The table below lists the density and volume per atom of 6 crystals of two elements, all calculated with PBE+D2 in Quantum ESPRESSO 7.5.

| crystal | density (g/cm³) | volume per atom (Å³) |
|---|---|---|
| SbTe (P-3m1) | 6.556 | 31.579 |
| CuI (wurtzite) | 6.021 | 26.263 |
| AlAs (wurtzite) | 3.759 | 22.507 |
| FeSe (NiAs type) | 7.324 | 15.284 |
| NiPd (WC type) | 10.676 | 12.841 |
| NiGe (CsCl type) | 8.596 | 12.684 |

On the whole, the density was lower where the volume per atom was larger, although the tendency was not strict. The tendency did not hold for SbTe and AlAs. Although the volume per atom of SbTe was larger (31.579 Å³, compared with 22.507 Å³), its density came out higher (6.556 g/cm³, compared with 3.759 g/cm³). Although SbTe had the larger volume per atom, it was the denser of the two because its atoms were heavier on average, at 125 u against 51 u for AlAs.